The table we put together listed the band gap, ionisation energy and electron affinity of 8 films that contain oxygen, all calculated with RPBE in SIESTA. We did not relax the structures in these runs. That had been done beforehand with PBE.

| crystal | crystal structure | film | band gap (eV) | ionisation energy (eV) | electron affinity (eV) |
|---|---|---|---|---|---|
| SnSiO4(100) | P-42_1m | 9.1 Å | 1.765 | 7.14 | 5.4 |
| SiGeN2O(010) | Cm | 6.0 Å | 1.786 | 6.26 | 4.5 |
| NbVO5(010) | Cm | 7.5 Å | 1.998 | 6.81 | 4.8 |
| ZrO2(010) | P2_1/c | 5.2 Å | 2.435 | 3.48 | 1.0 |
| MgTi2O5(001) | Cmcm | 5.1 Å | 2.704 | 5.59 | 2.9 |
| YTaO4(100) | P2_1 | 10.3 Å | 3.082 | 6.39 | 3.3 |
| SrZrO3(001) | Pnma | 5.8 Å | 3.659 | 4.86 | 1.2 |
| YAlO3(11-20) | R-3c | 5.3 Å | 4.119 | 5.98 | 1.9 |

The largest band gap in the table belonged to YAlO3(11-20) (4.119 eV), and the smallest band gap belonged to SnSiO4(100) (1.765 eV). We saw band gap run against electron affinity in the main, so that a larger electron affinity usually went with a smaller band gap. YTaO4(100) and ZrO2(010) were among the cases that broke the trend. With 3.3 eV, YTaO4(100) had an electron affinity that was larger than the 1.0 eV of ZrO2(010), and still its band gap of 3.082 eV was larger than the 2.435 eV of ZrO2(010).